### Results for crystals that contain indium: mean nearest-neighbour distance, band gap and density of states near the Fermi level

The mean nearest-neighbour distance, band gap and density of states near the Fermi level of 16 crystals that contain indium follow, all computed in VASP 6.6.1 with revTPSS.

```
crystal             mean nearest-neighbour distance (Å)  band gap (eV)  DOS within 0.2 eV of the Fermi level (states/eV per atom)
InAuP2 (P-4m2)                                   2.4517          0.000                                                       0.20
GaIn2Bi2P (I-4m2)                                2.6833          0.000                                                       0.08
InNi2 (P6_3/mmc)                                 2.4933          0.000                                                       0.68
In5Sb4P (R3m)                                    2.7501          0.000                                                       0.04
InP (rock salt)                                  2.7403          0.000                                                       0.52
InSn (R-3m)                                      3.2962          0.000                                                       0.47
InAg7 (Fm-3m)                                    2.8966          0.000                                                       0.20
InCu7 (Fm-3m)                                    2.6065          0.000                                                       0.24
InAg3 (Cu3Au type)                               2.9257          0.000                                                       0.29
In2O (Pn-3m)                                     2.1843          0.000                                                       0.51
Li2InAg (F-43m)                                  2.8028          0.000                                                       0.32
InRh (CsCl type)                                 2.7655          0.000                                                       0.55
Li2InAu (F-43m)                                  2.7821          0.000                                                       0.30
ScInAg2 (Heusler)                                2.8960          0.000                                                       0.38
InP (NiAs type)                                  2.7559          0.000                                                       0.34
Li2InRh (F-43m)                                  2.6970          0.000                                                       0.35
```

Of all entries, InSn has the largest mean nearest-neighbour distance, 3.2962 Å, and In2O the smallest, 2.1843 Å. Sorted by density of states near the Fermi level, the crystals show no clear pattern in mean nearest-neighbour distance. Compare InP (rock salt) and In2O. Their densities of states near the Fermi level nearly match at 0.52 states/eV per atom and 0.51 states/eV per atom, while their mean nearest-neighbour distances stand clearly apart at 2.7403 Å and 2.1843 Å.